Below are minimum direct gaps of 10 crystals that contain cadmium. None of the values is measured. They were computed in GPAW 26.7.0 with r2SCAN. Before these calculations, each structure was relaxed with PBEsol. Mean atomic mass comes from the chemical formula, not from the calculations.

| crystal | structure | minimum direct gap (eV) | mean atomic mass (u) |
|---|---|---|---|
| KCdF3 | cubic perovskite | 5.6 | 41.70 |
| Cd3Te2S | I-4m2 | 1.1 | 104.08 |
| LiCdF3 | cubic perovskite | 5.3 | 35.27 |
| HgCdSe2 | P3m1 | 0.2 | 117.74 |
| HgCdSe2 | P-4m2 | 0.2 | 117.74 |
| CdPbTe2O6 | Pm | 2.0 | 67.08 |
| CdSe | zinc blende | 1.1 | 95.69 |
| Cd4SeS3 | Pm | 1.4 | 78.10 |
| Mg4CdHgAs4 | Pm | 0.6 | 70.99 |
| CdS | zinc blende | 1.6 | 72.23 |

The trend is negative. A higher mean atomic mass usually comes with a smaller minimum direct gap. Compare Cd4SeS3 with Mg4CdHgAs4. The mean atomic mass of Cd4SeS3 is higher, at 78.10 u against 70.99 u. The minimum direct gap of Cd4SeS3 is larger, at 1.4 eV against 0.6 eV. This breaks the trend. Mean minimum direct gap: 0.3 eV for the 3 crystals that contain mercury, 2.6 eV for all others.